The densities of states near the Fermi level of crystals of space group Cmmm

For this report I calculated the densities of states near the Fermi level of 10 crystals of space group Cmmm, using WC in FLEUR MaX-R8.1, and the results are gathered in the table below. All structures had first been relaxed with PBE, and these relaxed structures were then used for the calculations. The column for mean atomic mass follows from the formula alone and did not need any calculation.

| crystal | DOS within 0.2 eV of the Fermi level (states/eV per atom) | mean atomic mass (u) |
|---|---|---|
| TiVSi2 | 0.652 | 38.74 |
| ZrTiSi2 | 0.559 | 48.82 |
| TiNbSi2 | 0.519 | 49.24 |
| TaNbO4 | 0.502 | 56.31 |
| TiTaSi2 | 0.544 | 71.25 |
| VMo | 0.873 | 73.45 |
| HfTiN | 0.464 | 80.12 |
| LaGa2Pd | 0.631 | 96.19 |
| Zr2Ag | 1.521 | 96.77 |
| LuGa2Pd | 0.511 | 105.21 |

For these crystals, the density of states near the Fermi level and the mean atomic mass seem to vary independently of each other. TiNbSi2 and LuGa2Pd have almost the same density of states near the Fermi level (0.519 states/eV per atom and 0.511 states/eV per atom), but their mean atomic mass differs clearly, at 49.24 u and 105.21 u.